### Calculated mean nearest-neighbour distance and formation energy of crystals of three elements

This table holds 14 crystals of three elements. Each row gives the mean nearest-neighbour distance and formation energy, calculated with PET-OMAD-S in UPET.

| crystal | structure | mean nearest-neighbour distance (Å) | formation energy (eV/atom) |
|---|---|---|---|
| Lu2HfB6 | R-3m | 2.056 | −0.76 |
| SiGeSn2 | P-4m2 | 2.612 | 0.09 |
| TiNb4Ru5 | P4/mmm | 2.689 | −0.29 |
| TaNbSi4 | F222 | 2.548 | −0.62 |
| MgSiAs2 | I-42d | 2.425 | −0.28 |
| Si3Ge3Sn2 | R3m | 2.455 | 0.09 |
| Ga4Sb3As | Amm2 | 2.556 | −0.15 |
| YGaPb | P-62m | 2.882 | −0.44 |
| Rb2SnI6 | Fm-3m | 3.126 | −1.02 |
| Zr2HfN3 | C2/m | 2.245 | −1.97 |
| ZrTaN2 | Pmma | 2.225 | −1.60 |
| RbCaI3 | Pnma | 3.199 | −1.73 |
| AlGa5N6 | P31m | 1.923 | −0.76 |
| K2PbAs2 | Ibam | 2.968 | −0.25 |

In this table the mean nearest-neighbour distance and the formation energy show no clear relation. The 3 crystals that contain nitrogen have a mean formation energy of −1.44 eV/atom. The others have a mean of −0.49 eV/atom.